# Crystals of space group R3m that contain arsenic compared by band gaps

We calculate the band gaps of 17 crystals of space group R3m that contain arsenic with revTPSS in VASP and collect the values in the table below. The calculations start from structures already relaxed with PBE. Unlike the other columns, the mean atomic mass follows directly from the formula.

| crystal | band gap (eV) | mean atomic mass (u) |
|---|---|---|
| GaInSbAs | 0.00 | 95.3 |
| GaBSbAs | 0.00 | 69.3 |
| GaIn3As3N | 0.00 | 81.6 |
| GaIn4Sb3As2 | 0.00 | 104.4 |
| GaIn3SbAs3 | 0.00 | 95.1 |
| GaIn3As3P | 0.00 | 83.7 |
| Al3Ga2Sb4As | 0.00 | 78.2 |
| GaBAs2 | 0.27 | 57.6 |
| GaInAsP | 0.29 | 72.6 |
| NaSc3HgSbAs3 | 0.30 | 78.3 |
| NaSc3HgSb3As | 0.32 | 88.7 |
| AlGaSbAs | 0.46 | 73.3 |
| Al4SbAs2P | 0.54 | 51.3 |
| B2SbAs | 0.58 | 54.6 |
| Al7Sb3As4 | 0.75 | 61.0 |
| Al3Ga2AsP4 | 1.10 | 41.9 |
| Al2AsP | 1.35 | 40.0 |

The mean band gap is 0.70 eV for the 6 crystals that contain aluminium and 0.16 eV for all others. A higher mean atomic mass tends to go with a smaller band gap. Compare NaSc3HgSb3As with GaBSbAs: NaSc3HgSb3As has the higher mean atomic mass (88.7 u versus 69.3 u) but the larger band gap (0.32 eV versus 0.00 eV).